### The distance to the site's neighbours and substitution energy of point defects in crystals that contain arsenic

For 18 point defects in crystals that contain arsenic, the table gives the distance to the site's neighbours and substitution energy as calculated with PET-OMat-S in UPET 0.3.1.

```
crystal,crystal structure,defect,mean distance to neighbours (Å),substitution energy (eV)
B2AsN,P-4m2,"Te-doped, cell of 32 atoms",2.15,3.16
AlGaIn2As2P2,Fmm2,"Pb-doped, cell of 32 atoms",2.72,1.77
AlGa2SbAs2,P3m1,"Fe-doped, cell of 24 atoms",2.51,1.63
Cu6PtAs,Fm-3m,"Cd-doped, cell of 32 atoms",2.69,1.22
Al3AsP2,P3m1,"Sb-doped, cell of 24 atoms",2.59,1.12
Al2AsP,P-4m2,"Zn-doped, cell of 32 atoms",2.40,1.06
Al7As4P3,C2,"Zn-doped, cell of 28 atoms",2.44,1.05
TiNi3As4,P-3m1,"Ta-doped, cell of 32 atoms",2.69,1.04
GaAs,zinc blende,"Si-doped, cell of 32 atoms",2.43,1.03
LiRh2As,Heusler,"Co-doped, cell of 32 atoms",2.51,0.70
Al3SbAsP,P3m1,"Ge-doped, +2.4% biaxial strain in the (0001) plane, cell of 24 atoms",2.48,0.62
Ni4As3Se5,R3,"Pd-doped, cell of 24 atoms",2.55,-0.12
KMn2As2,I4/mmm,"Co-doped, cell of 25 atoms",2.35,-0.20
MgGa2SnAs4,I-42m,"Al-doped, cell of 32 atoms",2.50,-0.31
GaInSbAs,P3m1,"Se-doped, cell of 36 atoms",2.72,-0.49
AlGaAsN,R3m,"Fe-doped, cell of 28 atoms",1.92,-0.53
CuGe2As3,Cc,"Al-doped, cell of 36 atoms",2.48,-0.74
Ga2InSb2As,P3m1,"Se-doped, cell of 24 atoms",2.74,-0.91
```

Across these crystals, the substitution energy gives no clear indication of the distance to the site's neighbours. Of the crystals listed, Se-doped Ga2InSb2As has the largest distance to the site's neighbours, at 2.74 Å, and Fe-doped AlGaAsN the smallest distance to the site's neighbours, at 1.92 Å.